Calculated effective electron mass and electron affinity of sheets that contain chlorine

What follows are 9 sheets that contain chlorine with their effective electron mass and electron affinity. Every value comes from our own r2SCAN+D3(BJ) calculations in GPAW.

```json
[
  {"crystal": "AlCl3", "form": "single layer", "electron mass (mₑ)": 1.317, "electron affinity (eV)": 2.0},
  {"crystal": "Cd2I3Cl", "form": "3 layers", "electron mass (mₑ)": 0.427, "electron affinity (eV)": 4.2},
  {"crystal": "MgCd2Cl6", "form": "3 layers", "electron mass (mₑ)": 0.419, "electron affinity (eV)": 3.7},
  {"crystal": "MgCl2", "form": "single layer", "electron mass (mₑ)": 0.406, "electron affinity (eV)": 1.6},
  {"crystal": "CdCl2", "form": "5 layers", "electron mass (mₑ)": 0.382, "electron affinity (eV)": 4.0},
  {"crystal": "ZnCdBr2Cl2", "form": "2 layers", "electron mass (mₑ)": 0.358, "electron affinity (eV)": 3.5},
  {"crystal": "GaTeCl", "form": "2 layers", "electron mass (mₑ)": 0.308, "electron affinity (eV)": 4.2},
  {"crystal": "BiClO", "form": "single layer", "electron mass (mₑ)": 0.288, "electron affinity (eV)": 4.5},
  {"crystal": "Bi2BrClO2", "form": "single layer", "electron mass (mₑ)": 0.270, "electron affinity (eV)": 4.6}
]
```

The largest effective electron mass belongs to AlCl3, with 1.317 mₑ, and the smallest effective electron mass to Bi2BrClO2, with 0.270 mₑ. On the whole, the effective electron mass goes down as the electron affinity goes up. Expect some exceptions. For Cd2I3Cl and ZnCdBr2Cl2 the rule breaks down. The electron affinity is 4.2 eV for Cd2I3Cl and 3.5 eV for ZnCdBr2Cl2, while the effective electron mass is 0.427 mₑ for Cd2I3Cl and 0.358 mₑ for ZnCdBr2Cl2, so the effective electron mass of Cd2I3Cl is larger.